The table below collects the minimum optical phonon frequency, mean nearest-neighbour distance and c-axis lattice thermal conductivity at 300 K for 11 crystals of space group R3m, computed with PBEsol in the unnamed code. Keep in mind that the mean atomic mass is not an output of the calculations, because the formula fixes it.

| crystal | min. optical phonon at Γ (cm⁻¹) | mean nearest-neighbour distance (Å) | mean atomic mass (u) | c-axis lattice thermal conductivity at 300 K (W/(m K)) |
|---|---|---|---|---|
| AlN | 136.2 | 1.8934 | 20.49 | 158 |
| Al7As6P | 40.6 | 2.4360 | 47.81 | 37 |
| AlGa3As2P2 | 53.6 | 2.3883 | 55.99 | 22 |
| Ga2In5N7 | 40.9 | 2.0690 | 57.97 | 35 |
| Ga3In2P5 | 43.0 | 2.3996 | 59.37 | 21 |
| Si3Ge11 | 38.5 | 2.4200 | 63.08 | 26 |
| Ga3AlAs4 | 48.6 | 2.4509 | 66.98 | 24 |
| Al7Sb6As | 29.7 | 2.6184 | 71.03 | 22 |
| Ga7Sb2As4P | 29.8 | 2.4564 | 75.87 | 12 |
| Ga4In3As7 | 28.1 | 2.4881 | 81.99 | 11 |
| Cd2TeS | 32.7 | 2.5953 | 96.12 | 4 |

Most of the time, the crystal with the higher minimum optical phonon frequency is the one with the smaller mean nearest-neighbour distance. Not every pair fits. With 48.6 cm⁻¹, Ga3AlAs4 has a higher minimum optical phonon frequency than Ga2In5N7 (40.9 cm⁻¹), and still its mean nearest-neighbour distance of 2.4509 Å is larger than that of Ga2In5N7, 2.0690 Å. Of all the crystals here, AlN gives the highest minimum optical phonon frequency, 136.2 cm⁻¹, and Ga4In3As7 the lowest minimum optical phonon frequency, 28.1 cm⁻¹.